Summary of minimum direct gap and mean nearest-neighbour distance for crystals that contain arsenic

The table lists the minimum direct gap and mean nearest-neighbour distance of 7 crystals that contain arsenic, calculated with BLYP+D3 in SIESTA. Mean atomic masses were determined from the formulae and are not outputs of the calculations.

| crystal | structure | minimum direct gap (eV) | mean atomic mass (u) | mean nearest-neighbour distance (Å) |
|---|---|---|---|---|
| Al2GaSb2As | I-4m2 | 0.318 | 73.7 | 2.62 |
| ZnAs | Pbca | 0.772 | 70.2 | 2.47 |
| Al3Sb2As | P3m1 | 0.539 | 66.6 | 2.61 |
| MgGeAs2 | Pna2_1 | 0.618 | 61.7 | 2.50 |
| NaLaMg4As4 | P2/m | 1.013 | 55.9 | 2.72 |
| Al2GaAs2P | Cm | 1.543 | 50.8 | 2.44 |
| Al2GaAsP2 | I-4m2 | 1.746 | 43.4 | 2.42 |

A higher mean atomic mass mostly goes with a smaller minimum direct gap. One departure from this is found for ZnAs compared with Al3Sb2As. The mean atomic mass is higher for ZnAs (70.2 u against 66.6 u), but the minimum direct gap is larger (0.772 eV against 0.539 eV). A mean minimum direct gap of 1.202 eV is obtained for the 3 crystals that contain gallium, compared with 0.736 eV for the rest.